## Computed distance to the site's neighbours and change in volume per atom of aluminium-doped crystals

For 14 aluminium-doped crystals, the table gives the distance to the site's neighbours and change in volume per atom that VASP 6.6.1 yields at the PBEsol level.

| crystal | crystal structure | defect | mean distance to neighbours (Å) | change in volume (%) |
|---|---|---|---|---|
| MgZnAg6 | P4/mmm | Al-doped, cell of 32 atoms | 2.84 | -0.617 |
| Zn3Ga2Ag3 | Amm2 | Al-doped, cell of 32 atoms | 2.82 | 0.751 |
| Nb3Pb | Pm-3n | Al-doped, cell of 32 atoms | 2.86 | -0.983 |
| Ga5InP6 | P3m1 | Al-doped, cell of 36 atoms | 2.37 | 0.081 |
| Ti3Co3Si2Ge | P-62m | Al-doped, cell of 27 atoms | 2.54 | 0.924 |
| Si3GeC2 | Cm | Al-doped, cell of 24 atoms | 1.99 | 0.574 |
| Sc2O3 | R-3c | Al-doped, cell of 40 atoms | 1.98 | -1.699 |
| LaIrSi3 | I4mm | Al-doped, cell of 25 atoms | 2.61 | 0.775 |
| GaInAsP | R3m | Al-doped, cell of 28 atoms | 2.45 | 0.027 |
| MgCdHgTe3 | P3m1 | Al-doped, cell of 36 atoms | 2.65 | -0.138 |
| Ti3Ga | P6_3/mmc | Al-doped, cell of 24 atoms | 2.81 | 0.449 |
| HgCdTe2 | P3m1 | Al-doped, cell of 36 atoms | 2.66 | -0.324 |
| SnSiO4 | Cmmm | Al-doped, cell of 24 atoms | 1.93 | 2.003 |
| YSc5N6 | P-3m1 | Al-doped, cell of 36 atoms | 2.18 | -1.199 |

The change in volume per atom does not follow the distance to the site's neighbours in any clear way here. At 2.003 %, the change in volume per atom of Al-doped SnSiO4 exceeds that of every other crystal here, and at -1.699 %, the change in volume per atom of Al-doped Sc2O3 falls below all the rest. Compare Al-doped Si3GeC2 and Al-doped Sc2O3: the distance to the site's neighbours is almost equal (1.99 Å, 1.98 Å), whereas the change in volume per atom differs clearly (0.574 %, -1.699 %). Averaged over the 4 crystals that contain silicon, the change in volume per atom comes to 1.069 %, against -0.365 % for the rest.